Listed here are 13 crystals of space group R-3m together with their formation energy, bulk modulus and longitudinal speed of sound, each obtained from a MACE-MPA-0 calculation in MACE 0.3.16.

| crystal | formation energy (eV/atom) | bulk modulus (GPa) | longitudinal speed of sound (km/s) |
|---|---|---|---|
| V2Ir3Ru3 | -0.302 | 308 | 6.136 |
| LuZrN2 | -1.872 | 213 | 6.652 |
| FeNiSi4 | -0.353 | 147 | 6.579 |
| Y3In2N5 | -0.931 | 146 | 6.144 |
| CdCN2 | -0.011 | 90 | 5.118 |
| Rh3Pb2Te2 | -0.226 | 64 | 3.193 |
| KCrS2 | -0.942 | 64 | 5.971 |
| In4C3 | 1.041 | 60 | 3.595 |
| LuYHg6 | -0.283 | 57 | 2.336 |
| Sn5Te2Se3 | -0.382 | 43 | 3.388 |
| MgCd | -0.063 | 35 | 3.148 |
| CsPt2S3 | -0.714 | 34 | 2.980 |
| HfSn3Se4S4 | -0.617 | 31 | 3.298 |

Of all entries, HfSn3Se4S4 has the lowest bulk modulus at 31 GPa, and V2Ir3Ru3 the highest at 308 GPa. The longitudinal speed of sound and the bulk modulus tend to rise together: a higher longitudinal speed of sound usually comes with a higher bulk modulus. Not every pair follows the pattern. For HfSn3Se4S4 and LuYHg6, the longitudinal speeds of sound are 3.298 km/s and 2.336 km/s, so HfSn3Se4S4 has the higher longitudinal speed of sound, yet the bulk moduli are 31 GPa and 57 GPa, and the bulk modulus of HfSn3Se4S4 is the lower one.